Using GPAW at the PBE+D3(BJ) level, we calculated the density of states near the Fermi level and work function of 7 films with (100) faces. The results are tabulated below. These calculations start from structures that had already been relaxed with PBE.

```
crystal          crystal structure    film  DOS within 0.2 eV of the Fermi level (states/eV per atom)  work function (eV)
Si3GeC2(100)                 I-4m2   9.8 Å                                                      0.134                4.42
Ag3Sn(100)                    Pmmn  12.2 Å                                                      0.282                4.41
MgCu2SnSe4(100)               C2/m  19.0 Å                                                      0.321                5.31
Cu2AgSn(100)                P2_1/m  10.0 Å                                                      0.349                4.29
CaZn2Si2(100)                 Imm2   6.1 Å                                                      0.374                3.83
MgIn3(100)                  I4/mmm   9.2 Å                                                      0.490                3.96
Li3Mg2(100)                   C2/m  21.6 Å                                                      0.497                3.58
```

Sorting the table by density of states near the Fermi level shows the work function generally decreasing, with some exceptions. MgCu2SnSe4(100) and Si3GeC2(100) go against this tendency. MgCu2SnSe4(100) has the higher density of states near the Fermi level (0.321 states/eV per atom against 0.134 states/eV per atom), yet its work function is larger (5.31 eV against 4.42 eV).